Crystals of space group C2/m that contain oxygen: calculated band gaps

Using SIESTA at the PBE level, we have calculated the band gaps of 9 crystals of space group C2/m that contain oxygen. The results are collected in the table below. The calculations employ structures relaxed in advance with PBEsol. The mean atomic mass listed in the table is obtained from the composition alone and not from the calculations.

| crystal | mean atomic mass (u) | band gap (eV) |
|---|---|---|
| InAg7O4 | 77.8 | 0.000 |
| Rb2WO4 | 59.8 | 4.746 |
| In2O3 | 55.5 | 0.620 |
| Y2O3 | 45.2 | 4.055 |
| HfTi3O8 | 37.5 | 1.933 |
| Y2Si2O7 | 31.5 | 5.006 |
| Sc2Ga2SiO8 | 29.6 | 3.335 |
| Ti3SiO8 | 25.0 | 1.444 |
| Li2AlNiO4 | 20.4 | 0.000 |

For the crystals listed, knowledge of the band gap gives little indication of the mean atomic mass.